**Crystals of space group P-4m2: band gap and mean nearest-neighbour distance**

For 15 crystals of space group P-4m2 I calculated the band gap and mean nearest-neighbour distance with PW91, using VASP 6.6.1, and collected the results below. Mean atomic mass is listed for reference. It follows from the formula.

```json
[
  {"crystal": "CdZnS2", "band gap (eV)": 1.3, "mean nearest-neighbour distance (Å)": 2.423, "mean atomic mass (u)": 60.48},
  {"crystal": "ZrHfO4", "band gap (eV)": 4.2, "mean nearest-neighbour distance (Å)": 2.074, "mean atomic mass (u)": 55.62},
  {"crystal": "GaInN2", "band gap (eV)": 0.2, "mean nearest-neighbour distance (Å)": 2.039, "mean atomic mass (u)": 53.14},
  {"crystal": "InAlN2", "band gap (eV)": 1.0, "mean nearest-neighbour distance (Å)": 1.991, "mean atomic mass (u)": 42.45},
  {"crystal": "HgCdTe2", "band gap (eV)": 0.0, "mean nearest-neighbour distance (Å)": 2.871, "mean atomic mass (u)": 142.05},
  {"crystal": "GeSn2C", "band gap (eV)": 0.0, "mean nearest-neighbour distance (Å)": 2.390, "mean atomic mass (u)": 80.52},
  {"crystal": "Zr3HfO8", "band gap (eV)": 4.1, "mean nearest-neighbour distance (Å)": 2.078, "mean atomic mass (u)": 48.35},
  {"crystal": "ZrHfSe4", "band gap (eV)": 0.3, "mean nearest-neighbour distance (Å)": 2.685, "mean atomic mass (u)": 97.60},
  {"crystal": "Si2GeC", "band gap (eV)": 0.0, "mean nearest-neighbour distance (Å)": 2.081, "mean atomic mass (u)": 35.20},
  {"crystal": "ZnCdTe2", "band gap (eV)": 0.7, "mean nearest-neighbour distance (Å)": 2.736, "mean atomic mass (u)": 108.25},
  {"crystal": "ZrTiO4", "band gap (eV)": 2.3, "mean nearest-neighbour distance (Å)": 1.994, "mean atomic mass (u)": 33.85},
  {"crystal": "Mg2SeS", "band gap (eV)": 2.8, "mean nearest-neighbour distance (Å)": 2.506, "mean atomic mass (u)": 39.91},
  {"crystal": "Sc2PdPtSb2", "band gap (eV)": 0.3, "mean nearest-neighbour distance (Å)": 2.759, "mean atomic mass (u)": 105.82},
  {"crystal": "ZrHfS4", "band gap (eV)": 0.8, "mean nearest-neighbour distance (Å)": 2.542, "mean atomic mass (u)": 66.33},
  {"crystal": "HgCdSe2", "band gap (eV)": 0.0, "mean nearest-neighbour distance (Å)": 2.694, "mean atomic mass (u)": 117.74}
]
```

Of all the crystals here, InAlN2 has the smallest mean nearest-neighbour distance, 1.991 Å, and HgCdTe2 the largest, 2.871 Å. Mean nearest-neighbour distance and mean atomic mass tend to move together here. The crystals with a larger mean nearest-neighbour distance mostly show a higher mean atomic mass. This does not hold for Mg2SeS and ZrHfO4, though: the mean nearest-neighbour distance of Mg2SeS is larger (2.506 Å compared with 2.074 Å), yet its mean atomic mass is lower than that of ZrHfO4 (39.91 u compared with 55.62 u). Si2GeC and GaInN2 are another exception: Si2GeC has the larger mean nearest-neighbour distance (2.081 Å against 2.039 Å), yet its mean atomic mass is lower (35.20 u against 53.14 u). Here one element moves down its group (ZrHfO4 2.074 Å, ZrHfS4 2.542 Å, ZrHfSe4 2.685 Å), and the mean nearest-neighbour distance keeps rising.